**Films that contain tin: ionisation energy, electron affinity and minimum direct gap**

This table holds calculated ionisation energy, electron affinity and minimum direct gap for 15 films that contain tin. The method is LAK, and the program is VASP. Structure relaxation was done separately, with PBE.

```
crystal,crystal structure,film,ionisation energy (eV),electron affinity (eV),minimum direct gap (eV)
SnPb2Se2S(11-20),P3m1,8.6 Å,4.6,3.274,1.485
SnPbTeSe(11-20),R3m,8.9 Å,4.7,3.606,1.201
Ge5Sn(110),C2/m,"7.9 Å, H-capped",5.0,3.224,1.810
MgSn2O3(010),P2_1/m,4.0 Å,5.1,2.256,2.826
SiGe2Sn(11-20),R3m,"4.2 Å, H-capped",5.2,2.914,2.432
SnS(110),Pnma,7.6 Å,5.3,3.896,1.411
Cs2SnI6(111),Fm-3m,20.9 Å,6.0,5.136,0.849
Sn2SO3(010),–,"12 Å, S at the surface",6.0,5.639,1.006
TiSnPb2O6(100),I4/m,11.4 Å,6.2,3.744,2.536
Sn3N4(0001),P6_3/m,3.5 Å,6.3,4.873,1.567
ZnSnO3(100),C2/m,18.9 Å,6.4,5.196,1.248
ZnSn2O5(001),Cmcm,5.2 Å,6.4,6.012,0.403
ZrSnO4(001),I4_1/amd,3.4 Å,6.6,5.627,0.932
SnO2(001),I4_1/amd,20.8 Å,6.7,6.244,0.531
CdSnO3(001),Pnma,8.3 Å,6.9,5.795,1.157
```

Crystals with a higher ionisation energy mostly have a larger electron affinity too. MgSn2O3(010) and SnPb2Se2S(11-20) go against this. MgSn2O3(010) has the higher ionisation energy, 5.1 eV to 4.6 eV, while its electron affinity of 2.256 eV is smaller than the 3.274 eV of SnPb2Se2S(11-20).

The 8 crystals that contain oxygen have a mean ionisation energy of 6.3 eV. The others average 5.3 eV. The ionisation energy ranges from 4.6 eV for SnPb2Se2S(11-20) up to 6.9 eV for CdSnO3(001).